Crystals of two elements compared by formation energy and mean nearest-neighbour distance

Here we have 14 crystals of two elements. For each one, the formation energy and mean nearest-neighbour distance were calculated with vdW-DF3-opt1 in Quantum ESPRESSO.

```
crystal               formation energy (eV/atom)  mean nearest-neighbour distance (Å)
Pt2Si (antifluorite)                      -0.674                                2.471
Cu7Ge (Fm-3m)                              0.002                                2.553
InCu5 (P-62m)                              0.026                                2.570
CdSe (P3_221)                             -0.488                                2.628
PtRu (P4/mmm)                              0.075                                2.711
Ta5Mo3 (P4/mmm)                           -0.165                                2.757
TiTe2 (CdI2 type)                         -0.725                                2.757
Nb5Mo3 (P4/mmm)                           -0.113                                2.762
Al7Pt (Fm-3m)                             -0.242                                2.798
TaPd (R-3m)                               -0.155                                2.837
Al7Ag (Fm-3m)                             -0.004                                2.850
Nb3In (P4/mmm)                            -0.028                                2.854
HgSe (rock salt)                          -0.085                                2.857
Ta3In (P4/mmm)                             0.049                                2.857
```

Put the mean nearest-neighbour distance next to the formation energy. No clear pattern shows up in this set. TiTe2 and Nb5Mo3 almost match in mean nearest-neighbour distance: 2.757 Å against 2.762 Å. In formation energy they differ clearly: -0.725 eV/atom against -0.113 eV/atom.